This table covers 10 crystals that contain potassium. For each of them it gives the minimum optical phonon frequency and elastic constant C12. The values come from MACE-MPA-0+D3(BJ) calculations run in MACE 0.3.16.

| crystal | structure | min. optical phonon at Γ (cm⁻¹) | C12 (GPa) |
|---|---|---|---|
| KLiO2 | P6_3/mmc | -29 | 150.10 |
| KLiS2 | P6_3/mmc | 27 | 122.44 |
| KLaHf2O6 | P4/mmm | -57 | 84.75 |
| K3TaSb2O9 | P-3m1 | 134 | 79.67 |
| KNbS3 | R3m | 78 | 47.35 |
| KYSi2O6 | I-42m | 32 | 41.05 |
| K2Hg2SbAs | P-6m2 | -27 | 39.96 |
| K2ZnH2Br2 | P4/mmm | -500 | 30.61 |
| K4IrO4 | I4/m | 108 | 22.28 |
| K8SeO3 | Pm-3m | -43 | 13.49 |

Sorting the crystals by elastic constant C12 does not put them in any clear order of minimum optical phonon frequency.

Negative entries in the phonon table stand for imaginary frequencies. An imaginary frequency means that the structure is not stable in this form.